For 8 lutetium-doped crystals, the maximum gap near the Fermi level, distance to the site's neighbours and change in volume per atom were calculated with r2SCAN in the unnamed code and collected in the table below.

```json
[
  {"crystal": "La2O3", "crystal structure": "Ia-3", "defect": "Lu-doped, cell of 40 atoms", "max. gap near the Fermi level (eV)": 3.7, "mean distance to neighbours (Å)": 2.2853, "change in volume (%)": -1.66},
  {"crystal": "CdS", "crystal structure": "zinc blende", "defect": "Lu-doped, cell of 32 atoms", "max. gap near the Fermi level (eV)": 1.7, "mean distance to neighbours (Å)": 2.5560, "change in volume (%)": 1.80},
  {"crystal": "PbTe", "crystal structure": "rock salt", "defect": "Lu-doped, cell of 32 atoms", "max. gap near the Fermi level (eV)": 1.2, "mean distance to neighbours (Å)": 3.0987, "change in volume (%)": -0.73},
  {"crystal": "Cu2ZnSnSe4", "crystal structure": "I-4", "defect": "Lu-doped, cell of 32 atoms", "max. gap near the Fermi level (eV)": 0.4, "mean distance to neighbours (Å)": 2.6575, "change in volume (%)": 0.49},
  {"crystal": "YTaO4", "crystal structure": "C2/c", "defect": "Lu-doped, cell of 24 atoms", "max. gap near the Fermi level (eV)": 4.6, "mean distance to neighbours (Å)": 2.3330, "change in volume (%)": -0.88},
  {"crystal": "LaY3O6", "crystal structure": "P3m1", "defect": "Lu-doped, cell of 40 atoms", "max. gap near the Fermi level (eV)": 4.5, "mean distance to neighbours (Å)": 2.1782, "change in volume (%)": -0.35},
  {"crystal": "SrTiO3", "crystal structure": "I4/mcm", "defect": "Lu-doped, cell of 40 atoms", "max. gap near the Fermi level (eV)": 2.7, "mean distance to neighbours (Å)": 2.6633, "change in volume (%)": -1.12},
  {"crystal": "SrWO4", "crystal structure": "I4_1/a", "defect": "Lu-doped, cell of 24 atoms", "max. gap near the Fermi level (eV)": 3.7, "mean distance to neighbours (Å)": 2.3712, "change in volume (%)": -6.20}
]
```

A larger maximum gap near the Fermi level mostly went together with a smaller distance to the site's neighbours. Compared with Lu-doped Cu2ZnSnSe4, Lu-doped PbTe had a larger maximum gap near the Fermi level, 1.2 eV against 0.4 eV, but a larger distance to the site's neighbours, 3.0987 Å against 2.6575 Å, contrary to the tendency. The maximum gap near the Fermi level ranged from 0.4 eV for Lu-doped Cu2ZnSnSe4 to 4.6 eV for Lu-doped YTaO4.